Calculated volume per atom, formation energy and net spin moment per atom outside the frozen 4f shells of crystals that contain lead

VASP 6.6.1 was used with PBE+U to calculate the volume per atom, formation energy and net spin moment per atom outside the frozen 4f shells of the 11 crystals that contain lead tabulated below. Mean atomic mass depends only on the formula, so it is listed as given rather than computed.

```
crystal,volume per atom (Å³),formation energy (eV/atom),"net moment per atom, without frozen 4f (μB)",mean atomic mass (u)
Eu2DyIn3Pb2 (Cmcm),29.78,-0.442,1.781,153.16
Eu2TbCo3Pb (Cmcm),23.24,-0.029,1.669,120.98
EuDyNi2Pb (P4_2/mnm),21.74,-0.297,1.395,127.81
Li3GdHo2Pb3 (Imm2),24.22,-0.459,0.825,125.50
Pr3Mn4PbO12 (Pm),12.23,-2.638,0.750,52.08
TbCr3PbO7 (Cmm2),14.28,-2.199,0.750,52.84
Nd4GdRu8Pb15 (Pm),23.88,-0.009,0.254,166.10
NdGdPb9 (Pmmn),32.81,-0.105,0.000,196.94
SmGd2Ge2Pb3 (Cmcm),26.63,-0.425,0.000,153.96
NdVPb2O6 (C2/c),14.57,-2.325,0.000,70.56
SmVPb2O6 (C2/c),14.31,-2.349,0.000,71.17
```

Averaged over the 3 entries that contain europium, the net spin moment per atom outside the frozen 4f shells is 1.615 μB, compared with 0.322 μB for the rest. Sorting by net spin moment per atom outside the frozen 4f shells does not bring the values of formation energy into any recognisable order.